**Calculated band gap and electron affinity of single layers**

The table below lists the band gap and electron affinity of 13 single layers. All values were calculated with LDA in GPAW 26.7.0. The calculations used structures that had previously been relaxed with r2SCAN.

| crystal | band gap (eV) | electron affinity (eV) |
|---|---|---|
| HfTiS4 | 0.41 | 5.9 |
| SnSeS | 0.87 | 5.5 |
| Mn2AsPS6 | 0.00 | 5.4 |
| BiAs5Te7Se2 | 0.43 | 4.8 |
| Bi2Sb2Te4SeS | 0.60 | 4.8 |
| Pt3Te2Se2S2 | 0.71 | 4.6 |
| VReSe4 | 0.95 | 4.4 |
| CdCl2 | 3.88 | 4.3 |
| WMoSe2S2 | 1.56 | 4.2 |
| MoTeSe | 1.11 | 4.2 |
| WMoSe4 | 1.45 | 4.1 |
| CdI2 | 2.51 | 3.9 |
| SbAsO4 | 3.75 | 3.2 |

The largest electron affinity in the table was found for HfTiS4 (5.9 eV), the smallest for SbAsO4 (3.2 eV). A tendency was apparent for the band gap to be smaller in crystals whose electron affinity was larger. This did not hold for CdCl2 and WMoSe4. The electron affinity of CdCl2, 4.3 eV, exceeded that of WMoSe4, 4.1 eV, but the band gap of CdCl2 was larger, at 3.88 eV against 1.45 eV. For the rest of the table the mean electron affinity was 4.1 eV, whereas for the 6 crystals that contain sulfur it was 5.1 eV.